### Calculated values: formation energy, mean nearest-neighbour distance and density of crystals that contain silicon

For 12 crystals that contain silicon I calculated formation energy, mean nearest-neighbour distance and density with PBEsol. The runs were done in Quantum ESPRESSO, and the results are in the table.

| crystal | formation energy (eV/atom) | mean nearest-neighbour distance (Å) | density (g/cm³) |
|---|---|---|---|
| HfTa3Si4 (Pmmn) | -0.3587 | 2.60 | 10.957 |
| HfPt6Si6 (P6/mmm) | -0.4413 | 2.49 | 12.685 |
| Mn2CrSi (Heusler) | -0.4027 | 2.40 | 7.446 |
| CoNiIrSi6 (Imm2) | -0.5394 | 2.32 | 6.532 |
| Ti3CoSi8 (Pm-3m) | -0.1901 | 2.32 | 3.671 |
| CoNiSi4 (C2/m) | -0.5421 | 2.29 | 5.038 |
| Si6O (P-31c) | 0.0912 | 2.26 | 3.355 |
| Si9C (I-4m2) | 0.1630 | 2.24 | 2.474 |
| WSiC2 (R3m) | 0.3054 | 1.93 | 8.506 |
| Ba4Si3GeO12 (P1) | -2.8607 | 1.84 | 4.640 |
| GeSiC2 (P31m) | 0.2852 | 1.77 | 4.503 |
| TiSiO4 (P2) | -2.9489 | 1.68 | 2.440 |

Crystals with a larger mean nearest-neighbour distance tend to have a higher density as well, though not without exceptions. Compare Ti3CoSi8 with WSiC2: mean nearest-neighbour distance 2.32 Å against 1.93 Å, so Ti3CoSi8 has the larger mean nearest-neighbour distance. Its density, 3.671 g/cm³, is still lower than the 8.506 g/cm³ of WSiC2. The largest mean nearest-neighbour distance in the table belongs to HfTa3Si4 (2.60 Å), the smallest to TiSiO4 (1.68 Å).